# Calculated in-plane Young's modulus and mean nearest-neighbour distance of sheets that contain selenium

The table below lists the in-plane Young's modulus and mean nearest-neighbour distance of 18 sheets that contain selenium, all calculated with PET-MAD-S 1.6 in UPET 0.3.1.

```
crystal        in-plane Young's modulus (N/m)  mean nearest-neighbour distance (Å)
NaGaSeS                                  18.6                               2.6113
Re2SeS3                                 142.2                               2.3959
TiSe2                                    64.1                               2.5544
AlGa5Se6                                 73.4                               2.4482
AlGaSe2                                  73.2                               2.4435
NbTeSe                                   34.5                               2.6732
ZrSeS                                    70.2                               2.6135
PbSe                                     41.2                               2.7804
Hf3SeS5                                  69.8                               2.5555
Mo2SeS3                                 117.8                               2.4311
SnPbSeS                                  44.1                               2.6674
Al2GaIn3Se3S3                            64.5                               2.4848
AlInSeS                                  65.7                               2.4890
GaInTeSe                                 52.3                               2.6408
Al5GaSe6                                 75.2                               2.4477
Ga6Te2Se3S                               67.7                               2.4535
AlSe                                     76.2                               2.4530
WMoSe4                                   93.5                               2.5271
```

The highest in-plane Young's modulus in the table belongs to Re2SeS3 (142.2 N/m), the lowest to NaGaSeS (18.6 N/m). The in-plane Young's modulus and the mean nearest-neighbour distance run roughly against each other: a higher in-plane Young's modulus usually comes with a smaller mean nearest-neighbour distance. An exception is found in ZrSeS and Al2GaIn3Se3S3, where the crystal with the higher in-plane Young's modulus, ZrSeS (70.2 N/m against 64.5 N/m), has the larger mean nearest-neighbour distance, 2.6135 Å against 2.4848 Å. Another case of this kind is WMoSe4 compared with AlGaSe2. Although the in-plane Young's modulus of WMoSe4 (93.5 N/m) is higher than that of AlGaSe2 (73.2 N/m), the mean nearest-neighbour distance of WMoSe4 (2.5271 Å) is larger than that of AlGaSe2 (2.4435 Å).